Summary of effective electron mass and minimum direct gap for crystals that contain zinc

Listed here are 8 crystals that contain zinc with their effective electron mass and minimum direct gap, all calculated at the GLLB-SC level using GPAW 26.7.0. Before the calculations, the structures were relaxed using PBEsol.

```
crystal,electron mass (mₑ),minimum direct gap (eV)
Zn2CdS3 (I-4m2),0.193,3.052
ZnCd4Se2S3 (Imm2),0.141,1.784
ZnPbSe2 (P3m1),0.392,2.146
ZnO (zinc blende),0.231,2.174
ZnCdSe2 (P3m1),0.109,1.610
ZnBeTe2 (P3m1),0.350,2.870
ZnSiO3 (Imm2),0.386,4.640
Zn2HgS3 (P3m1),0.152,1.731
```

Crystals with a larger minimum direct gap tend to have a larger effective electron mass as well. Compare Zn2CdS3 and ZnPbSe2: 3.052 eV against 2.146 eV for the minimum direct gap, but 0.193 mₑ against 0.392 mₑ for the effective electron mass, so the effective electron mass of Zn2CdS3 is smaller despite its larger minimum direct gap. The 3 crystals that contain selenium have a mean minimum direct gap of 1.847 eV, against 2.893 eV for the rest. ZnSiO3 has the largest minimum direct gap in the table (4.640 eV), and ZnCdSe2 the smallest minimum direct gap (1.610 eV). Although their minimum direct gaps are close, at 2.146 eV for ZnPbSe2 and 2.174 eV for ZnO, the effective electron masses differ clearly: 0.392 mₑ against 0.231 mₑ.